Crystals of space group R3m that contain chlorine and their calculated band gap and lattice parameter a

Calculations with optB88-vdW in CP2K supply the band gap and lattice parameter a of 7 crystals of space group R3m that contain chlorine, and these values make up the table below.

<table>
<tr><th>crystal</th><th>band gap (eV)</th><th>a (Å)</th></tr>
<tr><td>AlInAsCl</td><td>1.18</td><td>4.0696</td></tr>
<tr><td>BaSnPCl</td><td>1.15</td><td>4.3444</td></tr>
<tr><td>ScInAsCl</td><td>1.41</td><td>4.1097</td></tr>
<tr><td>NaLiBrCl</td><td>4.49</td><td>3.9211</td></tr>
<tr><td>GaInAsCl</td><td>0.98</td><td>4.0781</td></tr>
<tr><td>ScCuAsCl</td><td>0.00</td><td>3.8956</td></tr>
<tr><td>LiAgCl2</td><td>2.25</td><td>3.9967</td></tr>
</table>

The largest lattice parameter a in the table belongs to BaSnPCl (4.3444 Å), the smallest to ScCuAsCl (3.8956 Å). In this table, the lattice parameter a and the band gap show no clear relation to each other.